All mean nearest-neighbour distance and band gap values for the 11 films with (010) faces that contain nitrogen below were calculated in CP2K at the LDA level.

| crystal | crystal structure | film | mean nearest-neighbour distance (Å) | band gap (eV) |
|---|---|---|---|---|
| Al2GaN3(010) | – | 14 Å, Al at the surface | 1.860 | 2.35 |
| CdSiN2(010) | Pna2_1 | 10.0 Å | 1.824 | 1.58 |
| Sc2Al4Ga3N9(010) | – | 14 Å, Sc at the surface | 1.903 | 1.47 |
| Ga3AsN2(010) | Cmc2_1 | 8.9 Å | 1.974 | 1.22 |
| Y2Al4Ga3N9(010) | – | 14 Å, Y at the surface | 1.920 | 1.17 |
| AlGa2N3(010) | Immm | 8.3 Å | 2.041 | 0.77 |
| Ge2SnN4(010) | P2_1/m | 6.4 Å | 1.791 | 0.68 |
| Al4Ga3In2N9(010) | – | 14 Å, In at the surface | 1.911 | 0.41 |
| ScTiN2(010) | Pmmn | 6.6 Å | 2.081 | 0.00 |
| Ag3NO3(010) | – | 9 Å, N at the surface | 2.001 | 0.00 |
| YSc2N3(010) | Immm | 6.9 Å | 2.218 | 0.00 |

The mean nearest-neighbour distance ranges from 1.791 Å for Ge2SnN4(010) up to 2.218 Å for YSc2N3(010). In general, a larger band gap goes along with a smaller mean nearest-neighbour distance in this set. Sc2Al4Ga3N9(010) and Ge2SnN4(010) go against this: Sc2Al4Ga3N9(010) has the larger band gap of the two (1.47 eV against 0.68 eV), yet its mean nearest-neighbour distance is larger (1.903 Å against 1.791 Å). A further exception concerns Ga3AsN2(010) and Al4Ga3In2N9(010): Ga3AsN2(010) has the larger band gap of the two, 1.22 eV against 0.41 eV, yet its mean nearest-neighbour distance is larger than that of Al4Ga3In2N9(010), with 1.974 Å compared with 1.911 Å.